# Crystals that contain lead compared by Young's modulus, density and elastic constant C33

The table lists the Young's modulus, density and elastic constant C33 of 9 crystals that contain lead, calculated with PET-OMat-S in UPET.

```
crystal     structure  Young's modulus (GPa)  density (g/cm³)  C33 (GPa)
Cs2GePbI6      P4/mmm                  20.22            4.513      37.09
PbSnS3            R3m                  22.07            5.098       5.32
SnPbSe2          R-3m                  59.16            6.951      63.68
Cu2PbS2        I4/mmm                  29.19            7.298      99.43
CaMnPb2        I4/mmm                  22.47            7.747      38.43
V3Mn3SnPb       P-6m2                 138.60            9.037     233.55
ZrCuPb       P6_3/mmc                 120.41           10.109     126.24
ZnNi4Pb         P-6m2                  77.35           10.409     251.92
Mn2NiAuPb2        R3m                  53.21           10.452      99.27
```

Broadly, a higher elastic constant C33 goes with a higher density in this set. Despite an elastic constant C33 of 233.55 GPa, higher than the 99.27 GPa of Mn2NiAuPb2, V3Mn3SnPb has a density of 9.037 g/cm³, which is lower than the 10.452 g/cm³ of Mn2NiAuPb2.

Not all of these crystals are necessarily possible to make, since some exist only on paper, and calculations of this kind cannot decide this.